Here we compare 13 films with (100) faces by their mean nearest-neighbour distance, surface energy and work function. All values come from calculations with LDA in the unnamed code.

```
crystal,crystal structure,film,mean nearest-neighbour distance (Å),surface energy (J/m²),work function (eV)
V2CuO6(100),P-1,10.0 Å,1.72,0.698,6.5
TiVO4(100),Cmmm,12.8 Å,1.82,0.672,5.9
MnO2(100),Pnma,13.6 Å,1.83,1.356,6.8
Co3Pd2PtO6(100),C2/m,12.7 Å,1.84,2.473,5.7
Li2FeNiO4(100),I-4m2,3.9 Å,1.86,0.859,4.8
TiCoNiSi6(100),I4mm,3.6 Å,2.31,1.688,4.9
NiPtSiGe(100),P2_1,10.8 Å,2.32,1.972,5.0
Al6CuIrMo(100),I4mm,4.0 Å,2.43,1.557,4.4
TiGe2(100),Fddd,3.7 Å,2.49,1.758,4.3
ThPd2Si2(100),I4/mmm,6.3 Å,2.52,1.925,4.3
Al3GaIn2As6(100),C2/m,6.8 Å,2.54,0.659,4.3
TaRe(100),Cmmm,11.0 Å,2.63,3.866,4.3
TaW(100),Cmmm,8.0 Å,2.65,3.818,4.3
```

The work function and the mean nearest-neighbour distance tend to move in opposite directions: a larger work function usually comes with a smaller mean nearest-neighbour distance. The tendency does not hold for NiPtSiGe(100) and Li2FeNiO4(100). Although NiPtSiGe(100) has a larger work function (5.0 eV against 4.8 eV), its mean nearest-neighbour distance is larger than that of Li2FeNiO4(100) (2.32 Å against 1.86 Å). The 5 crystals that contain oxygen have a mean work function of 5.9 eV, the others a mean of 4.5 eV.